## A table of formation energy and mean nearest-neighbour distance for crystals of three elements

This table gives calculated formation energy and mean nearest-neighbour distance for 11 crystals of three elements. The calculations used PET-MAD-S 1.6+D3(BJ) and were run in UPET. The mean atomic mass is not a calculated result. It follows from the formula.

| crystal | structure | formation energy (eV/atom) | mean nearest-neighbour distance (Å) | mean atomic mass (u) |
|---|---|---|---|---|
| AsPTe3 | P2/m | 0.08 | 2.779 | 97.74 |
| In2PN | P3m1 | -0.10 | 2.281 | 68.66 |
| InB3N4 | Imm2 | -0.20 | 1.517 | 25.41 |
| ZnHg3Te4 | P-43m | -0.28 | 2.709 | 147.19 |
| Ge2SeS3 | P3m1 | -0.32 | 2.435 | 53.40 |
| Ru4Si3Ge | R3 | -0.59 | 2.386 | 70.15 |
| AlAsS4 | I-4 | -0.61 | 2.191 | 38.36 |
| LiZnAs | half-Heusler | -0.65 | 2.533 | 49.08 |
| Ga5InSe6 | Cm | -0.68 | 2.468 | 78.11 |
| Mo2Se3S | Pmn2_1 | -0.83 | 2.465 | 76.81 |
| Li3BiS3 | R3c | -1.18 | 2.416 | 46.57 |

There is no obvious link between the formation energy and the mean atomic mass here. Averaged over the 4 crystals that contain sulfur, the formation energy is -0.73 eV/atom. For the others it is -0.35 eV/atom. The formation energy is highest for AsPTe3 (0.08 eV/atom) and lowest for Li3BiS3 (-1.18 eV/atom).